**Calculated maximum shift of a host atom and outward shift of the neighbours for a set of point defects in crystals that contain boron**

We report the maximum shift of a host atom and outward shift of the neighbours of 7 point defects in crystals that contain boron. All values were obtained from MACE-MPA-0 calculations performed with MACE.

| crystal | crystal structure | defect | max. shift of a host atom (Å) | mean outward shift of neighbours (Å) |
|---|---|---|---|---|
| Al2B3N5 | C2 | N vacancy (site 2 of 3), cell of 29 atoms | 0.24 | 0.134 |
| NdB6 | Pm-3m | Nd vacancy, cell of 27 atoms | 0.00 | 0.002 |
| ReB2 | P6_3/mmc | Re vacancy, cell of 23 atoms | 0.02 | 0.001 |
| EuB6 | Pm-3m | Eu vacancy, cell of 27 atoms | 0.00 | 0.000 |
| NbB2 | P6/mmm | Nb vacancy, cell of 23 atoms | 0.03 | -0.028 |
| TiFeB2 | Pmn2_1 | Fe-on-Ti antisite, cell of 32 atoms | 0.06 | -0.039 |
| MnB2 | P6/mmm | Mn vacancy, cell of 23 atoms | 0.07 | -0.054 |

The largest outward shift of the neighbours in the table, 0.134 Å, belongs to the N vacancy in Al2B3N5, and the smallest, -0.054 Å, to the Mn vacancy in MnB2. The maximum shift of a host atom and the outward shift of the neighbours do not appear to be correlated in any systematic way for these crystals.